### Crystals that contain cadmium and their band gaps

The calculations cover 9 crystals that contain cadmium. They were run with PBEsol in Quantum ESPRESSO. The table collects the resulting band gaps. The geometries come from an earlier relaxation with r2SCAN. The mean atomic mass is not a calculated result. It follows directly from the formula.

```
crystal            band gap (eV)  mean atomic mass (u)
Cd3SnTe4 (P4/mmm)            0.0                   121
Cd2TeSe (Cm)                 0.3                   108
Cd3HgSe2S2 (Cm)              0.2                    95
ZnCdIN (R3m)                 0.0                    80
HfCdO3 (C2/m)                2.5                    68
InCdS2Cl (P2/m)              0.6                    65
YNbCd2O6 (Cc)                2.6                    50
CdF2 (fluorite)              2.9                    50
Mg5CdO6 (P4/mmm)             1.4                    27
```

Look at the mean atomic mass and the band gap side by side. Where the mean atomic mass is higher, the band gap is mostly smaller. Cd2TeSe and ZnCdIN do not fit the tendency. Cd2TeSe has a higher mean atomic mass (108 u, against 80 u for ZnCdIN). Its band gap is larger all the same (0.3 eV, against 0.0 eV).